### Table of calculated density of states near the Fermi level, mean nearest-neighbour distance and band gap: crystals that contain boron

The values in this table come from rSCAN calculations in GPAW 26.7.0 and cover the density of states near the Fermi level, mean nearest-neighbour distance and band gap of 10 crystals that contain boron.

```
crystal           DOS within 0.2 eV of the Fermi level (states/eV per atom)  mean nearest-neighbour distance (Å)  band gap (eV)
B3AsN2 (P3m1)                                                           0.1                                 1.63           0.00
HfB2 (P6/mmm)                                                           0.1                                 2.04           0.00
YB6 (Pm-3m)                                                             0.1                                 1.82           0.00
AlB2 (P6/mmm)                                                           0.1                                 1.94           0.00
LaB6 (Pm-3m)                                                            0.1                                 1.86           0.00
ReB2 (P6_3/mmc)                                                         0.2                                 1.95           0.00
ScB2 (P6/mmm)                                                           0.3                                 2.05           0.00
YB2 (P6/mmm)                                                            0.3                                 2.17           0.00
TaB2 (P6/mmm)                                                           0.3                                 2.00           0.00
Ti5NiSi2B (Amm2)                                                        0.8                                 2.39           0.00
```

Ranking the crystals by mean nearest-neighbour distance and by density of states near the Fermi level gives broadly similar orders, with a larger mean nearest-neighbour distance usually meaning a higher density of states near the Fermi level. HfB2 departs from this tendency: its mean nearest-neighbour distance is larger than that of ReB2 (2.04 Å against 1.95 Å), yet its density of states near the Fermi level is lower (0.1 states/eV per atom against 0.2 states/eV per atom).